For 6 crystals of space group P3m1, the effective electron mass, effective hole mass and band gap were calculated with LDA in PySCF 2.15.1, and the table gathers the results. Before these calculations, the crystal structures were relaxed with PBE.

```
crystal     electron mass (mₑ)  hole mass (mₑ)  band gap (eV)
YScGaN3                  0.363             0.6           0.75
ScAlGaN3                 0.459             0.7           1.26
ScGaN2                   0.206             2.5           1.99
Cd5PbTe5Se               0.240             0.3           0.34
Si7SnC8                  0.402             0.6           0.99
ScAlInN3                 0.502             0.7           1.54
```

Knowing the band gap of a crystal here says little about its effective electron mass. At the top stands ScAlInN3, whose effective electron mass of 0.502 mₑ is the largest in the table. At the other end lies ScGaN2, at 0.206 mₑ.